Calculated maximum zone-centre phonon frequencies without LO shift of crystals of space group C222_1

With PET-OMat-S in UPET, the maximum zone-centre phonon frequencies without LO shift were calculated for 9 crystals of space group C222_1. The table collects the results. The column for mean atomic mass comes straight from the formula of each crystal, not from the calculations.

```
crystal     max. phonon at Γ, no LO shift (cm⁻¹)  mean atomic mass (u)
Si3GeC2                                   709.64                    30
K4ZnSb2                                   281.53                    66
ScGaSb2                                   228.21                    90
NaLiGa2Se4                                305.42                    61
SiO2                                     1232.47                    20
GeO2                                     1007.78                    35
YGaSb2                                    218.55                   101
SnO2                                      880.69                    50
NaLiIn2Se4                                307.63                    72
```

- Sorting by mean atomic mass brings out a trend: the maximum zone-centre phonon frequency without LO shift is mostly lower where the mean atomic mass is higher, even if not in every case.
- For GeO2 and Si3GeC2 the tendency is reversed: mean atomic mass 35 u against 30 u, maximum zone-centre phonon frequency without LO shift 1007.78 cm⁻¹ against 709.64 cm⁻¹, so GeO2 has the higher mean atomic mass but the higher maximum zone-centre phonon frequency without LO shift.
- In the series SiO2 1232.47 cm⁻¹, GeO2 1007.78 cm⁻¹, SnO2 880.69 cm⁻¹, only one element changes, moving down its group, and the maximum zone-centre phonon frequency without LO shift falls step by step.
- Of all entries, SiO2 has the highest maximum zone-centre phonon frequency without LO shift (1232.47 cm⁻¹) and YGaSb2 the lowest (218.55 cm⁻¹).